Bulk modulus, transverse speed of sound and minimum optical phonon frequency across crystals that contain tantalum

Here are 11 crystals that contain tantalum, each with its bulk modulus, transverse speed of sound and minimum optical phonon frequency as calculated with MACE-MPA-0 in MACE.

```
crystal     structure  bulk modulus (GPa)  transverse speed of sound (km/s)  min. optical phonon at Γ (cm⁻¹)
HfTaO4         P2_1/c              216.14                               2.6                            53.29
TaCu             R-3m              140.82                               1.6                            84.24
Ta2NbRu3       P4/mmm              205.48                               2.1                            51.54
Ta2NbVC2         P3m1              260.12                               3.2                            69.42
Ta3Pt           Pm-3n              304.89                               2.4                            76.22
Sr3Hf2TaO9     P4/mmm              166.76                               3.4                           −27.95
HfTa2Mo2C5       C2/m              332.35                               4.0                            67.94
Ta2NbC3          Cmcm              368.16                               4.1                           112.85
Ta2Nb3C5         Immm              355.70                               4.4                            93.82
TaNb4C5          C2/m              342.84                               4.6                           108.24
NaTiTa2O6       Fm-3m              194.41                               3.0                          −201.58
```

Of all entries, Ta2NbC3 has the highest bulk modulus (368.16 GPa) and TaCu the lowest bulk modulus (140.82 GPa). As a rule, a higher bulk modulus comes with a higher transverse speed of sound here, with some exceptions. Ta3Pt and Sr3Hf2TaO9 go against this. Ta3Pt has the higher bulk modulus (304.89 GPa against 166.76 GPa), yet its transverse speed of sound is lower (2.4 km/s against 3.4 km/s). In the table, 5 crystals contain carbon. Their mean bulk modulus is 331.83 GPa, compared with 204.75 GPa for the rest. The table lists imaginary frequencies as negative numbers. A structure with one of them is not stable in this form.